# Table of electron affinity and minimum direct gap for films that contain gallium

Listed are 6 films that contain gallium. For each, electron affinity and minimum direct gap were calculated with vdW-DF2, using SIESTA 5.4.2. Structure relaxation was carried out with r2SCAN prior to the calculations reported here.

```
crystal           crystal structure   film  electron affinity (eV)  minimum direct gap (eV)
Al4GaSb5(100)                  Imm2  6.5 Å                   4.566                     0.51
GaIn2SbAs2(100)                Imm2  8.6 Å                   4.112                     0.84
GaCuSe2(110)                  I-42d  5.9 Å                   4.631                     1.15
AlGa2As2P(010)                 Imm2  7.9 Å                   4.029                     1.43
ScAl2GaO6(10-10)              P-3m1  8.2 Å                   4.065                     2.42
LiGaSe2(110)                  I-42d  4.2 Å                   3.485                     2.77
```

- A larger minimum direct gap mostly goes with a smaller electron affinity.
- GaCuSe2(110) departs from the tendency relative to Al4GaSb5(100): minimum direct gap 1.15 eV against 0.51 eV, electron affinity 4.631 eV against 4.566 eV. Its electron affinity is thus larger although its minimum direct gap is larger.
- Of all entries, GaCuSe2(110) has the largest electron affinity, at 4.631 eV, and LiGaSe2(110) the smallest, at 3.485 eV.